### Calculated values of density of states near the Fermi level and defect formation energy across point defects in crystals that contain sulfur

The table lists the density of states near the Fermi level and defect formation energy of 9 point defects in crystals that contain sulfur. We calculate all values with rev-vdW-DF2 in Quantum ESPRESSO.

\begin{tabular}{lrrrr}
\hline
crystal & crystal structure & defect & DOS within 0.4 eV of the Fermi level (states/eV per atom) & defect formation energy (eV) \\
\hline
Hf2TeSeS2 & Pm & F interstitial, cell of 25 atoms & 0.17 & -2.4 \\
TiMo3S8 & P-6m2 & Mo-on-S antisite (site 2 of 4), cell of 36 atoms & 0.20 & 3.8 \\
Pt3Se4S2 & C2/m & Se-on-S antisite, cell of 27 atoms & 0.25 & 0.1 \\
TaWS4 & P-6m2 & Ta vacancy, cell of 23 atoms & 0.28 & 5.3 \\
TaMoSeS3 & P3m1 & Mo-on-Ta antisite, cell of 24 atoms & 0.30 & 0.5 \\
NbSnS4 & P3m1 & Sn interstitial, cell of 25 atoms & 0.32 & 0.3 \\
NbWSeS3 & P3m1 & W-on-Se antisite, cell of 24 atoms & 0.47 & 4.5 \\
NbMoSe3S & P3m1 & Mo-on-Se antisite (site 1 of 3), cell of 24 atoms & 0.51 & 4.4 \\
ZrWSeS3 & P3m1 & W vacancy, cell of 23 atoms & 0.54 & 5.4 \\
\hline
\end{tabular}

The defect formation energy and the density of states near the Fermi level follow a common trend: where the defect formation energy is higher, the density of states near the Fermi level is usually higher too. The Mo-on-S antisite in TiMo3S8 and the Sn interstitial in NbSnS4 illustrate a departure: the defect formation energy is 3.8 eV for the Mo-on-S antisite in TiMo3S8 and 0.3 eV for the Sn interstitial in NbSnS4, but the density of states near the Fermi level of the Mo-on-S antisite in TiMo3S8 (0.20 states/eV per atom) is lower than that of the Sn interstitial in NbSnS4 (0.32 states/eV per atom). The Ta vacancy in TaWS4 and the Mo-on-Se antisite in NbMoSe3S form another exception. The Ta vacancy in TaWS4 has the higher defect formation energy (5.3 eV versus 4.4 eV), yet its density of states near the Fermi level is lower (0.28 states/eV per atom versus 0.51 states/eV per atom). The defects carry no charge, and we compute their energies with the pure elements as the reservoir for exchanged atoms.